Table of substitution energy, distance to the site's neighbours and change in volume per atom for tin-doped crystals

For 10 tin-doped crystals, the table lists substitution energy, distance to the site's neighbours and change in volume per atom as calculated at the PET-OMat-S+D3(BJ) level in UPET.

| crystal | crystal structure | defect | substitution energy (eV) | mean distance to neighbours (Å) | change in volume (%) |
|---|---|---|---|---|---|
| ScZnInO4 | R3m | Sn-doped, cell of 28 atoms | 0.5 | 2.161 | 0.4 |
| InAgSe2 | I-42d | Sn-doped, cell of 32 atoms | 0.8 | 2.622 | 0.4 |
| Al3SbAs2 | P3m1 | Sn-doped, cell of 24 atoms | 1.8 | 2.601 | 2.3 |
| BiSbS2I2 | Pmc2_1 | Sn-doped, cell of 24 atoms | 0.1 | 2.720 | -0.4 |
| BiIO | P4/nmm | Sn-doped, cell of 24 atoms | 0.4 | 2.324 | -0.7 |
| MgZn4O5 | I4/mmm | Sn-doped, cell of 50 atoms | 1.9 | 2.322 | 2.6 |
| Al2InAs3 | P3m1 | Sn-doped, −1% biaxial strain in the (0001) plane, cell of 24 atoms | 1.1 | 2.637 | 1.3 |
| Al2CdTe4 | I-4 | Sn-doped, cell of 35 atoms | 1.1 | 2.841 | 1.0 |
| Al2GaInP4 | Pm | Sn-doped, cell of 32 atoms | 0.4 | 2.492 | -0.2 |
| In5BP2N4 | P3m1 | Sn-doped, cell of 36 atoms | 0.4 | 2.130 | 0.4 |

The substitution energy ranges from 0.1 eV for Sn-doped BiSbS2I2 to 1.9 eV for Sn-doped MgZn4O5. Crystals with a larger change in volume per atom mostly have a higher substitution energy as well. Sn-doped BiSbS2I2 and Sn-doped BiIO go against this: Sn-doped BiSbS2I2 has the larger change in volume per atom of the two (-0.4 % against -0.7 %), yet its substitution energy is lower (0.1 eV against 0.4 eV).

The defects are neutral, and their energies are for atoms exchanged with the pure elements.